# Table of transverse speed of sound and Young's modulus for crystals that contain ruthenium

The data set covers 11 crystals that contain ruthenium. Their transverse speed of sound and Young's modulus are computed values, from PBEsol calculations run in Quantum ESPRESSO.

```
crystal        structure  transverse speed of sound (km/s)  Young's modulus (GPa)
RuSiO4            I4_1md                              5.06                    385
RuP4              P2_1/c                              4.69                    266
IrRu2          CdI2 type                              3.84                    582
Ti2BeRu           P4/mmm                              3.72                    227
NbAlRu2          Heusler                              3.68                    324
Al2NiRu          Heusler                              3.60                    240
SrCaRu4P4           Cmmm                              3.37                    177
AlRu               P2_13                              3.30                    223
Ga3NiRu2           P-3m1                              2.98                    236
Nb2FeRuSb2         P-4m2                              2.94                    203
VRuSb       half-Heusler                              2.41                    136
```

Crystals with a higher transverse speed of sound generally also have a higher Young's modulus, although the pattern is not without exceptions. One counter-example is Ti2BeRu, whose transverse speed of sound of 3.72 km/s is higher than the 3.60 km/s of Al2NiRu. Even so, its Young's modulus is lower, at 227 GPa compared with 240 GPa.